### Computed minimum direct gap, ionisation energy and electron affinity for films that contain aluminium

The table below lists the minimum direct gap, ionisation energy and electron affinity of 12 films that contain aluminium, calculated with PBEsol+D3(BJ) in SIESTA 5.4.2. Structural relaxation had been carried out beforehand with PBEsol, and the resulting structures were used without further change.

| crystal | crystal structure | film | minimum direct gap (eV) | ionisation energy (eV) | electron affinity (eV) |
|---|---|---|---|---|---|
| AlGa2Sb3(100) | Imm2 | 8.7 Å | 0.8 | 4.6 | 3.91 |
| Na3AlGeSe(010) | Ima2 | 6.9 Å | 0.9 | 2.2 | 1.52 |
| AlIn4As5(11-20) | R3m | 8.5 Å | 1.1 | 5.0 | 3.86 |
| Al2B2SbAs3(010) | Cm | 3.7 Å | 1.6 | 5.2 | 3.89 |
| Al3GaInAs5(100) | Imm2 | 4.1 Å | 1.7 | 5.2 | 3.62 |
| AlP(11-20) | wurtzite | 17.4 Å | 1.7 | 5.5 | 3.79 |
| Al3SbAs2(100) | Imm2 | 4.1 Å | 1.9 | 5.3 | 3.58 |
| Al2GaIn2As5(11-20) | R3m | 4.1 Å | 1.9 | 5.3 | 3.54 |
| AlGaO3(11-20) | R3c | 9.8 Å | 2.2 | 7.1 | 4.85 |
| AlN(10-10) | wurtzite | 10.8 Å | 2.8 | 5.7 | 2.97 |
| NaAlO2(11-20) | R-3m | 5.7 Å | 3.8 | 5.6 | 1.82 |
| Al2O3(100) | C2/m | 11.5 Å | 4.4 | 7.1 | 2.79 |

Crystals with a higher ionisation energy tend to have a larger minimum direct gap as well, although the relation is not strict. AlGaO3(11-20) departs from this tendency: its ionisation energy is higher than that of NaAlO2(11-20) (7.1 eV against 5.6 eV), yet its minimum direct gap is smaller (2.2 eV against 3.8 eV). The mean minimum direct gap is 3.5 eV for the 3 crystals that contain oxygen and 1.6 eV for those that do not. Among these crystals, the minimum direct gap is largest for Al2O3(100) (4.4 eV) and smallest for AlGa2Sb3(100) (0.8 eV).